Calculations with SevenNet-0 in SevenNet 0.13.0 give the volume per atom and longitudinal speed of sound of the 17 crystals that contain tellurium shown in the table.

| crystal | volume per atom (Å³) | longitudinal speed of sound (km/s) |
|---|---|---|
| LiBiTe2 (R-3m) | 29.792 | 2.86 |
| NiTe (NiAs type) | 18.484 | 3.89 |
| Ge3Te2Se (I4/mmm) | 25.861 | 4.06 |
| WTeO6 (P4/mmm) | 14.172 | 7.44 |
| Ca3MgTe8 (R-3) | 34.597 | 2.86 |
| Zn4TeSe2S (P3m1) | 24.209 | 4.04 |
| MnSn3Te4 (Pm-3m) | 31.130 | 2.79 |
| K2Al2TeSO2 (Pmm2) | 22.822 | 4.14 |
| Pb4Te3Se (Pmmm) | 34.113 | 2.91 |
| CdSn2Te2Se (P3m1) | 29.501 | 3.11 |
| Mn2HgTe2Se (P3m1) | 31.107 | 3.16 |
| NaBiTeSe (R3m) | 30.582 | 2.79 |
| Li2SnTe3 (Cm) | 32.656 | 2.45 |
| Sr2WTeO8 (I-4) | 15.454 | 4.16 |
| SrSn3Te4 (Pm-3m) | 35.253 | 3.34 |
| Te2SO9 (Cmmm) | 13.451 | 7.43 |
| Ti4TeSe3 (P-6m2) | 18.167 | 4.79 |

The longitudinal speed of sound broadly runs against the volume per atom: crystals whose volume per atom is larger mostly have a lower longitudinal speed of sound. The tendency does not hold for SrSn3Te4 and NaBiTeSe: the volume per atom of SrSn3Te4 is larger (35.253 Å³ against 30.582 Å³), while its longitudinal speed of sound is higher (3.34 km/s against 2.79 km/s). The largest volume per atom, 35.253 Å³, belongs to SrSn3Te4, the smallest, 13.451 Å³, to Te2SO9.

The calculations do not establish whether all of these crystals can be made, and some of them exist only on paper.